**Table of maximum shift of a host atom, defect formation energy and gap between filled and empty levels for point defects in crystals that contain tungsten**

The table lists 7 point defects in crystals that contain tungsten together with their maximum shift of a host atom, defect formation energy and gap between filled and empty levels, as calculated with PBEsol in VASP.

| crystal | crystal structure | defect | max. shift of a host atom (Å) | defect formation energy (eV) | gap between filled and empty levels (eV) |
|---|---|---|---|---|---|
| WO3 | P2_1/c | W vacancy (site 1 of 2), cell of 31 atoms | 1.803 | 3.1 | 0.45 |
| ZnCdW2O8 | P2 | W vacancy (4-fold site), cell of 23 atoms | 1.209 | 11.7 | 2.72 |
| WMoO6 | P4mm | O vacancy (next to 1 Mo), cell of 31 atoms | 0.441 | 2.9 | 0.00 |
| CaWO4 | I4_1/a | W interstitial, cell of 25 atoms | 0.441 | 3.6 | 1.09 |
| WMo2Si6 | C222 | Si vacancy (next to 2 Mo, 5 Si and 3 W), cell of 35 atoms | 0.183 | 1.6 | 0.00 |
| WMoSi4 | P2 | Mo vacancy (site 1 of 3), cell of 35 atoms | 0.117 | 3.0 | 0.00 |
| W2MoSi6 | C222 | Mo-on-Si antisite (next to 3 Mo, 5 Si and 2 W), cell of 36 atoms | 0.072 | 2.9 | 0.00 |

As a rough rule here, the higher the defect formation energy, the larger the gap between filled and empty levels. Splitting the table, we find a mean defect formation energy of 2.6 eV for the 4 crystals that contain molybdenum and 6.1 eV for the others.

Defects are taken as neutral throughout, and atoms are exchanged with the pure elements when computing their energies.